The table holds calculated minimum direct gaps. It covers 17 crystals that contain zinc. The method is evGW0@r2SCAN, and the program is VASP. The structures used here come from an earlier relaxation with r2SCAN. Unlike the other columns, the mean atomic mass needs no calculation. It is fixed by the formula.

<table>
<tr><th>crystal</th><th>minimum direct gap (eV)</th><th>mean atomic mass (u)</th></tr>
<tr><td>MgZn3Te2Se2 (P3m1)</td><td>1.851</td><td>79.2</td></tr>
<tr><td>MgZn3Te4 (P3m1)</td><td>2.707</td><td>91.4</td></tr>
<tr><td>ZnS (R3m)</td><td>3.770</td><td>48.7</td></tr>
<tr><td>CaZnC2O6 (R-3)</td><td>8.769</td><td>22.5</td></tr>
<tr><td>MgZn3Se4 (P3m1)</td><td>3.034</td><td>67.0</td></tr>
<tr><td>Zn2BeSeS2 (P3m1)</td><td>3.604</td><td>47.1</td></tr>
<tr><td>ZnGeAs2 (I-42d)</td><td>1.219</td><td>72.0</td></tr>
<tr><td>ZnCd3Se4 (P3m1)</td><td>1.688</td><td>89.8</td></tr>
<tr><td>Zn5Te4Se (Cm)</td><td>2.446</td><td>91.6</td></tr>
<tr><td>ZnCd3S4 (P3m1)</td><td>2.436</td><td>66.4</td></tr>
<tr><td>ZnS (zinc blende)</td><td>3.757</td><td>48.7</td></tr>
<tr><td>InGaZnO4 (R3m)</td><td>3.347</td><td>44.8</td></tr>
<tr><td>Zn3HgS4 (P3m1)</td><td>2.038</td><td>65.6</td></tr>
<tr><td>Zn2Si2As3P (C2)</td><td>1.741</td><td>55.3</td></tr>
<tr><td>ZnCd3Te4 (P3m1)</td><td>1.799</td><td>114.1</td></tr>
<tr><td>ZnTe (wurtzite)</td><td>2.616</td><td>96.5</td></tr>
<tr><td>MgZn3S4 (P3m1)</td><td>4.038</td><td>43.6</td></tr>
</table>

The minimum direct gap ranges from 1.219 eV for ZnGeAs2 to 8.769 eV for CaZnC2O6. The minimum direct gaps mostly run against the mean atomic masses. A crystal with a higher mean atomic mass usually has a smaller minimum direct gap. MgZn3Te4 and Zn2Si2As3P run against this tendency. The mean atomic mass of MgZn3Te4 is higher, at 91.4 u against 55.3 u. Yet its minimum direct gap is larger, at 2.707 eV against 1.741 eV.